Here we compare 6 crystals that contain oxygen by their band gap, maximum zone-centre phonon frequency without LO shift and minimum optical phonon frequency. Every value comes from an RPBE calculation in VASP.

```
crystal    structure  band gap (eV)  max. phonon at Γ, no LO shift (cm⁻¹)  min. optical phonon at Γ (cm⁻¹)
ReO3       ReO3 type            0.0                                   667                              334
Sc2TeO2       I4/mmm            0.2                                   522                               36
SnO2          rutile            0.5                                   701                              114
SnC2O6          C222            2.0                                  1102                             -256
Ge2SnO6         C222            2.3                                   948                             -113
Ba2TaAlO6      Fm-3m            3.5                                   724                              129
```

Crystals with a larger band gap mostly have a higher maximum zone-centre phonon frequency without LO shift as well. The trend does not hold for Ba2TaAlO6 and SnC2O6. The band gap of Ba2TaAlO6 (3.5 eV) exceeds that of SnC2O6 (2.0 eV), while the maximum zone-centre phonon frequency without LO shift of Ba2TaAlO6 (724 cm⁻¹) is lower than the 1102 cm⁻¹ of SnC2O6. The largest band gap belongs to Ba2TaAlO6 (3.5 eV) and the smallest to ReO3 (0.0 eV).

Readers should treat any negative entry in the phonon table as an imaginary frequency. Its presence means that this arrangement of atoms is not a stable one.